**On the mean nearest-neighbour distance and density of crystals of space group R3m**

Calculations with UPET at the PET-MAD-S 1.6 level furnish the mean nearest-neighbour distance and density of the 9 crystals of space group R3m collected in the following table. The mean atomic mass depends only on the formula and is therefore not a calculated quantity.

```
crystal     mean nearest-neighbour distance (Å)  mean atomic mass (u)  density (g/cm³)
KNa2Au3Sb2                               2.9329                   115              6.8
TaSiGe2                                  2.4379                    89              6.4
Al2Ga2As3N                               2.2647                    54              4.5
YScAl2N4                                 2.1679                    30              4.8
ZrSiC2                                   1.9733                    36              4.4
PdSnSb2                                  2.6656                   117              6.4
Si2PbN4                                  1.8660                    46              7.0
MgSnSeS                                  2.7534                    64              4.7
Zr2Rh2BiSb                               2.7128                   120              9.3
```

The mean atomic mass and the mean nearest-neighbour distance broadly rise together: where the one is higher, the other is usually larger as well. The tendency does not hold for PdSnSb2 and MgSnSeS. Although the mean atomic mass of PdSnSb2 is higher (117 u as against 64 u), its mean nearest-neighbour distance of 2.6656 Å is smaller than the 2.7534 Å of MgSnSeS.

Another case of this kind concerns Si2PbN4 and YScAl2N4. Although the mean atomic mass of Si2PbN4 is higher (46 u, as opposed to 30 u for YScAl2N4), its mean nearest-neighbour distance is smaller, namely 1.8660 Å against 2.1679 Å. The extremes of mean nearest-neighbour distance are found in KNa2Au3Sb2 (2.9329 Å) and Si2PbN4 (1.8660 Å).